**Point defects in crystals that contain barium: substitution energy, change in volume per atom and distance to the site's neighbours**

This table contains 12 point defects in crystals that contain barium. Their substitution energy, change in volume per atom and distance to the site's neighbours were computed with PET-OMat-S in UPET.

| crystal | crystal structure | defect | substitution energy (eV) | change in volume (%) | mean distance to neighbours (Å) |
|---|---|---|---|---|---|
| BaZrP2O8 | P-3m1 | Ge-doped, cell of 36 atoms | 4.38 | 0.845 | 1.76 |
| BaZnCuAs2 | I-4m2 | Cs-doped, cell of 25 atoms | 1.88 | 2.424 | 3.79 |
| Ba2In2O5 | Ima2 | Pb-doped, cell of 36 atoms | 1.72 | 1.648 | 2.30 |
| BaRh2As2 | I4/mmm | Pb-doped, cell of 25 atoms | 1.21 | 2.180 | 2.73 |
| BaSb2O6 | P-31m | Ca-doped, cell of 54 atoms | 0.65 | -2.151 | 2.61 |
| Ba2Nb5O9 | P4/mmm | Ca-doped, cell of 32 atoms | 0.64 | -1.096 | 2.94 |
| Ba2SrPt3Sb3 | R32 | Bi-doped, cell of 36 atoms | 0.61 | 0.524 | 2.77 |
| BaNa2S2 | P-3m1 | Se-doped, cell of 30 atoms | 0.09 | 0.976 | 3.08 |
| BaMg2 | P6_3/mmc | Sr-doped, cell of 36 atoms | -0.02 | -0.651 | 3.88 |
| BaF2 | fluorite | Sr-doped, cell of 24 atoms | -0.04 | -2.330 | 2.61 |
| BaCu2O2 | I4_1/amd | Sr-doped, cell of 30 atoms | -0.18 | -2.049 | 2.66 |
| Ba2TaBiO6 | R-3 | Hf-doped, cell of 40 atoms | -6.01 | -2.230 | 2.16 |

With 4.38 eV, the substitution energy of Ge-doped BaZrP2O8 is the highest in the table. That of Hf-doped Ba2TaBiO6, -6.01 eV, is the lowest. A general tendency is observed for the substitution energy and the change in volume per atom to rise together. An exception is formed by Ge-doped BaZrP2O8 and Pb-doped BaRh2As2: Ge-doped BaZrP2O8 has the higher substitution energy (4.38 eV against 1.21 eV), yet its change in volume per atom is smaller (0.845 % against 2.180 %). Neutral defects are assumed throughout, and their energies are referred to the pure elements, with which atoms are exchanged.